**Crystals that contain zirconium: calculated minimum optical phonon frequency and volume per atom**

Calculations with SevenNet-0 in SevenNet 0.13.0 yielded the minimum optical phonon frequency and volume per atom of 7 crystals that contain zirconium, which are listed below. Unlike the other columns, the mean atomic mass is determined by the formula alone and is not a result of the calculations.

\begin{tabular}{lrrrr}
\hline
crystal & structure & min. optical phonon at Γ (cm⁻¹) & volume per atom (Å³) & mean atomic mass (u) \\
\hline
ZrHfSO & P3m1 & 80.85 & 14.9 & 79 \\
ZrNb7 & P2/m & 54.63 & 18.8 & 93 \\
ZrHfW2C4 & C2/m & 54.49 & 11.5 & 86 \\
ZrV2 & cubic Laves & 40.25 & 16.6 & 64 \\
ZrHfNb2O8 & I-4 & 33.42 & 11.4 & 49 \\
Zr2HfMoO8 & P-4m2 & 22.68 & 11.2 & 49 \\
Sr3Sc2ZrO9 & P-3m1 & -132.70 & 14.4 & 39 \\
\hline
\end{tabular}

Crystals with a higher minimum optical phonon frequency tend to have a higher mean atomic mass as well. One departure from the trend involves ZrHfSO and ZrNb7: ZrHfSO has the higher minimum optical phonon frequency of the two (80.85 cm⁻¹ versus 54.63 cm⁻¹) but the lower mean atomic mass (79 u versus 93 u).

The minimum optical phonon frequency ranges from -132.70 cm⁻¹ for Sr3Sc2ZrO9 to 80.85 cm⁻¹ for ZrHfSO. Those 4 crystals that contain hafnium show a mean minimum optical phonon frequency of 47.86 cm⁻¹, whereas the others show -12.61 cm⁻¹. Imaginary phonon frequencies appear in the table with a negative sign. A structure with at least one such frequency is not stable in the form considered.